## Data set on crystals that contain gallium, with densities of states near the Fermi level

For 14 crystals that contain gallium, densities of states near the Fermi level were calculated with LDA in GPAW 26.7.0 and are given in the table. The structures used here came from an earlier relaxation with PBEsol. Unlike the other columns, the mean atomic mass followed directly from the formula.

```json
[
  {"crystal": "GaIn3Bi3As", "structure": "Pmm2", "mean atomic mass (u)": 139.5, "DOS within 0.2 eV of the Fermi level (states/eV per atom)": 0.13},
  {"crystal": "GaAgTe2", "structure": "I4/mcm", "mean atomic mass (u)": 108.2, "DOS within 0.2 eV of the Fermi level (states/eV per atom)": 0.20},
  {"crystal": "GaInSb2", "structure": "Cm", "mean atomic mass (u)": 107.0, "DOS within 0.2 eV of the Fermi level (states/eV per atom)": 0.41},
  {"crystal": "GaAg6Sb", "structure": "Pmm2", "mean atomic mass (u)": 104.8, "DOS within 0.2 eV of the Fermi level (states/eV per atom)": 0.26},
  {"crystal": "GaAgTeSe", "structure": "Cm", "mean atomic mass (u)": 96.0, "DOS within 0.2 eV of the Fermi level (states/eV per atom)": 0.41},
  {"crystal": "Cs4VGaAs4", "structure": "I222", "mean atomic mass (u)": 95.2, "DOS within 0.2 eV of the Fermi level (states/eV per atom)": 0.25},
  {"crystal": "GaNi2Sb", "structure": "Pmn2_1", "mean atomic mass (u)": 77.2, "DOS within 0.2 eV of the Fermi level (states/eV per atom)": 0.32},
  {"crystal": "Cr2GaCuSe6", "structure": "R3", "mean atomic mass (u)": 71.1, "DOS within 0.2 eV of the Fermi level (states/eV per atom)": 0.35},
  {"crystal": "Ga3As2N", "structure": "P3m1", "mean atomic mass (u)": 62.2, "DOS within 0.2 eV of the Fermi level (states/eV per atom)": 0.10},
  {"crystal": "Ga2AsN", "structure": "P3m1", "mean atomic mass (u)": 57.1, "DOS within 0.2 eV of the Fermi level (states/eV per atom)": 0.14},
  {"crystal": "LiGa3", "structure": "Cu3Au type", "mean atomic mass (u)": 54.0, "DOS within 0.2 eV of the Fermi level (states/eV per atom)": 0.34},
  {"crystal": "VGaP", "structure": "P-62m", "mean atomic mass (u)": 50.5, "DOS within 0.2 eV of the Fermi level (states/eV per atom)": 0.73},
  {"crystal": "Mn2GaB", "structure": "Pmn2_1", "mean atomic mass (u)": 47.6, "DOS within 0.2 eV of the Fermi level (states/eV per atom)": 0.81},
  {"crystal": "Li2GaBC2", "structure": "P-6m2", "mean atomic mass (u)": 19.7, "DOS within 0.2 eV of the Fermi level (states/eV per atom)": 0.11}
]
```

In density of states near the Fermi level, the table spanned 0.10 states/eV per atom (Ga3As2N) to 0.81 states/eV per atom (Mn2GaB). In this set, mean atomic mass and density of states near the Fermi level appeared unrelated. Of the crystals listed, 4 contain arsenic. Their mean density of states near the Fermi level was 0.15 states/eV per atom, that of the others 0.39 states/eV per atom.

Whether every crystal listed here can actually be made was not established by these calculations. Some are known only as calculated structures.